Values of distance to the site's neighbours, substitution energy and change in volume per atom for point defects in crystals that contain boron

Here we look at 11 point defects in crystals that contain boron. For each one the table gives distance to the site's neighbours, substitution energy and change in volume per atom, calculated with PET-OMAD-S using UPET.

| crystal | crystal structure | defect | mean distance to neighbours (Å) | substitution energy (eV) | change in volume (%) |
|---|---|---|---|---|---|
| RuB2 | Pmmn | N-doped, cell of 24 atoms | 1.5416 | 1.6 | 0.6 |
| Ru2B3 | P6_3/mmc | Ga-doped, cell of 40 atoms | 2.3447 | 1.9 | 2.7 |
| ZrBeB | P-6m2 | Ti-doped, cell of 24 atoms | 2.5559 | 0.4 | -2.0 |
| VB2 | P6/mmm | Hf-doped, cell of 24 atoms | 2.3529 | 0.0 | 3.7 |
| AlBAs2 | R3m | Ge-doped, cell of 28 atoms | 2.5002 | -0.6 | 3.8 |
| ReB2 | P6_3/mmc | S-doped, cell of 24 atoms | 2.0196 | 3.1 | 3.2 |
| YRu3B2 | Cmmm | Sr-doped, −1.6% biaxial strain in the (10-10) plane, cell of 36 atoms | 3.1187 | 1.7 | 0.5 |
| V5SiB2 | I4/mcm | Hf-doped, cell of 32 atoms | 2.3547 | 0.9 | 2.3 |
| W2B | I4/mcm | Ga-doped, cell of 24 atoms | 2.4794 | 2.3 | 3.0 |
| B2SbAs | P-4m2 | Ge-doped, cell of 32 atoms | 2.0857 | -0.3 | -1.7 |
| Al4BSbAs4 | Cm | Pb-doped, cell of 30 atoms | 2.7575 | 1.5 | 2.0 |

The change in volume per atom does not follow the distance to the site's neighbours in any obvious way. Neither one rises or falls with the other across the table. Sr-doped YRu3B2 has the largest distance to the site's neighbours in the table, 3.1187 Å. At the other end, N-doped RuB2 has the smallest distance to the site's neighbours, 1.5416 Å. These defect energies are for neutral defects. The atoms that are added or removed are exchanged with the pure elements.